The table below lists the volume per atom and density of 12 crystals of space group P4/mmm that contain oxygen, as calculated with PET-OMAD-S in UPET.

<table>
<tr><th>crystal</th><th>volume per atom (Å³)</th><th>density (g/cm³)</th></tr>
<tr><td>CaZnO2</td><td>11.678</td><td>4.89</td></tr>
<tr><td>GaPb2SbO6</td><td>12.547</td><td>9.29</td></tr>
<tr><td>MgHfAl2O6</td><td>9.476</td><td>6.18</td></tr>
<tr><td>CaHfAl2O6</td><td>9.668</td><td>6.33</td></tr>
<tr><td>SrNb2PbO6</td><td>13.114</td><td>7.30</td></tr>
<tr><td>CsLaTi2O6</td><td>12.468</td><td>6.17</td></tr>
<tr><td>Na5AuSO2</td><td>19.399</td><td>3.58</td></tr>
<tr><td>Ba2YTi3O8</td><td>12.559</td><td>6.00</td></tr>
<tr><td>SrHfAl2O6</td><td>9.921</td><td>6.96</td></tr>
<tr><td>Ca2Ni2O5</td><td>10.963</td><td>4.67</td></tr>
<tr><td>HfPbSO2</td><td>17.019</td><td>8.78</td></tr>
<tr><td>Ba2TiSnO6</td><td>13.300</td><td>6.71</td></tr>
</table>

The table offers no clear connection between the volume per atom of a crystal and its density. The relation used throughout is that density equals mean atomic mass divided by volume per atom, where a mass in u and a volume in Å³ give g/cm³ after multiplication by 1.6605.